## Computed minimum direct gap and electron affinity of selected films that contain indium

The table lists the minimum direct gap and electron affinity of 8 films that contain indium. All values were calculated with HSEsol in the unnamed code. Each crystal structure was first relaxed with PBEsol. The present values were calculated afterwards.

| crystal | crystal structure | film | minimum direct gap (eV) | electron affinity (eV) |
|---|---|---|---|---|
| Sc4InN5(100) | C2/m | 13.8 Å | 1.040 | 3.23 |
| In2TlP3(11-20) | P3m1 | 4.2 Å | 2.271 | 3.52 |
| GaIn2Sb2As(100) | Imm2 | 8.8 Å | 1.377 | 3.66 |
| AlInCu2O4(10-10) | P-3m1 | 13.3 Å | 2.122 | 4.03 |
| Al2GaInN4(100) | I-4 | 9.1 Å | 1.240 | 4.18 |
| InAgO2(11-20) | R-3m | 9.8 Å | 1.659 | 4.19 |
| InN(10-10) | wurtzite | 6.1 Å | 1.338 | 4.41 |
| Ga2InAs3(100) | Imm2 | 6.1 Å | 1.304 | 4.57 |

A crystal's electron affinity gives no clear hint of its minimum direct gap in this set. The largest electron affinity in the table belongs to Ga2InAs3(100), with 4.57 eV. The smallest belongs to Sc4InN5(100), with 3.23 eV.